# Table of gap between filled and empty levels and maximum atomic spin moment for point defects in crystals that contain oxygen

For 8 point defects in crystals that contain oxygen, the gap between filled and empty levels and maximum atomic spin moment were calculated with PBEsol, using VASP 6.6.1. The table collects the results.

```
crystal    crystal structure                        defect  gap between filled and empty levels (eV)  max. spin moment of an atom (μB)
AlGa2InO6                 R3    Cd-doped, cell of 40 atoms                                       0.0                               0.1
SiGeN2O                   Cm    Ga-doped, cell of 30 atoms                                       0.0                               0.1
SrO                rock salt  Sr vacancy, cell of 31 atoms                                       0.0                               0.2
ZrHfO4                P2_1/m                       12.5% F                                       0.0                               0.3
BaHgO2                  R-3m  Hg vacancy, cell of 27 atoms                                       0.0                               0.5
ZnO                 P4_2/mnm                      12.5% Cu                                       0.0                               0.6
AlBO3                   R-3c    Ni-doped, cell of 40 atoms                                       0.0                               0.8
La2CrFeO6                R-3   O vacancy, cell of 29 atoms                                       0.0                               3.7
```

Knowing the gap between filled and empty levels of a crystal here says little about its maximum atomic spin moment.